Films with (010) faces compared by density of states near the Fermi level and work function

The table below lists the density of states near the Fermi level and work function of 11 films with (010) faces. All values were calculated with PBE in Quantum ESPRESSO. Keep in mind that the structures were first relaxed with PBEsol, and only then were the values calculated with another method.

| crystal | crystal structure | film | DOS within 0.2 eV of the Fermi level (states/eV per atom) | work function (eV) |
|---|---|---|---|---|
| HfTa3(010) | Cmmm | 4.7 Å | 1.764 | 4.5 |
| TiTaSi2(010) | – | 8 Å, Ta at the surface | 0.696 | 3.9 |
| HfPtSi2(010) | Pmc2_1 | 13.6 Å | 0.560 | 3.4 |
| NiSb2(010) | Pnnm | 15.7 Å | 0.493 | 4.5 |
| ZrTiSi2(010) | – | 8 Å, Zr at the surface | 0.732 | 3.3 |
| TiIrSi2(010) | P2_1/m | 8.0 Å | 0.621 | 4.8 |
| Ti2Al3Ir(010) | – | 12 Å, Ir at the surface | 0.708 | 4.1 |
| VNi2(010) | Immm | 8.8 Å | 1.267 | 4.5 |
| CoTe2(010) | – | 9 Å, Te at the surface | 0.625 | 4.7 |
| TiAl2(010) | – | 12 Å, Al at the surface | 0.463 | 4.3 |
| NbW(010) | Cmmm | 9.0 Å | 0.838 | 4.6 |

The density of states near the Fermi level does not follow the work function in any clear way for these crystals. The largest work function belongs to TiIrSi2(010) (4.8 eV), and the smallest to ZrTiSi2(010) (3.3 eV).